Crystals that contain nickel: elastic constant C44, elastic constant C11 and density

For 10 crystals that contain nickel we list here the elastic constant C44, elastic constant C11 and density, which were obtained from calculations with SevenNet-l3i5, carried out in SevenNet 0.13.0.

```json
[
  {"crystal": "MnNi2Sn", "structure": "Heusler", "C44 (GPa)": 69, "C11 (GPa)": 129.6, "density (g/cm³)": 8.7},
  {"crystal": "V2CoNiSi8", "structure": "R3m", "C44 (GPa)": 95, "C11 (GPa)": 192.5, "density (g/cm³)": 4.5},
  {"crystal": "CoNi4Si10", "structure": "I4/mmm", "C44 (GPa)": 32, "C11 (GPa)": 198.2, "density (g/cm³)": 4.8},
  {"crystal": "Ni6IrRuSi6Ge2", "structure": "R3", "C44 (GPa)": 36, "C11 (GPa)": 201.9, "density (g/cm³)": 8.0},
  {"crystal": "Ni9Sn2Sb", "structure": "I4/mmm", "C44 (GPa)": 70, "C11 (GPa)": 223.9, "density (g/cm³)": 9.5},
  {"crystal": "Ta2Al3Ni", "structure": "P6_3/mmc", "C44 (GPa)": 69, "C11 (GPa)": 248.8, "density (g/cm³)": 9.4},
  {"crystal": "CoNi6Pd", "structure": "P4/mmm", "C44 (GPa)": 99, "C11 (GPa)": 281.2, "density (g/cm³)": 9.4},
  {"crystal": "Ni5CuRu", "structure": "P-6m2", "C44 (GPa)": 47, "C11 (GPa)": 292.7, "density (g/cm³)": 9.5},
  {"crystal": "CoNi6Pd", "structure": "R-3m", "C44 (GPa)": 25, "C11 (GPa)": 318.3, "density (g/cm³)": 9.3},
  {"crystal": "Ni3Os", "structure": "I4/mmm", "C44 (GPa)": 145, "C11 (GPa)": 398.6, "density (g/cm³)": 13.1}
]
```

Of the crystals listed, Ni3Os has the highest density, 13.1 g/cm³, and V2CoNiSi8 the lowest, at 4.5 g/cm³. The density broadly follows the elastic constant C11, so that crystals whose elastic constant C11 is higher tend to have a density that is higher too. Compare CoNi6Pd (R-3m) and Ni9Sn2Sb. Although the elastic constant C11 of CoNi6Pd (R-3m) is higher (318.3 GPa against 223.9 GPa), its density (9.3 g/cm³) is lower than the 9.5 g/cm³ of Ni9Sn2Sb. Among the 3 crystals that contain silicon, the density is 5.8 g/cm³ on average, while the remaining crystals give a mean of 9.8 g/cm³.